## Computed elastic constant C11, shear modulus, volume per atom and elastic constant C44 of crystals of space group P3m1

What follows is a table of 8 crystals of space group P3m1 with their elastic constant C11, shear modulus, volume per atom and elastic constant C44. None of the values is measured. All were calculated at the LDA level using CP2K 2026.2.

```
crystal	C11 (GPa)	shear modulus (GPa)	volume per atom (Å³)	C44 (GPa)
InAlN2	271.7	79.47	12.664	65.33
Si3C	156.9	63.11	14.147	71.29
Si5Pb	141.1	45.73	21.948	44.18
LaYS3	110.6	20.40	23.519	46.77
Bi2SbS3	99.1	26.26	25.140	35.00
Ge3Pb	103.7	34.02	25.431	30.15
Al3Bi2As	96.5	29.42	27.826	26.46
CdHgTeS	72.1	14.36	29.000	11.60
```

The volume per atom spans from 12.664 Å³ for InAlN2 up to 29.000 Å³ for CdHgTeS. The elastic constant C11 and the volume per atom tend to run against each other. Where the elastic constant C11 is higher, the volume per atom is mostly smaller. The tendency does not always hold. For Ge3Pb the elastic constant C11 is 103.7 GPa, for Bi2SbS3 it is 99.1 GPa. The volume per atom of Ge3Pb is 25.431 Å³, which is larger than the 25.140 Å³ of Bi2SbS3. Among the crystals, 3 contain sulfur. Their mean volume per atom is 25.886 Å³, whereas that of the others is 20.403 Å³.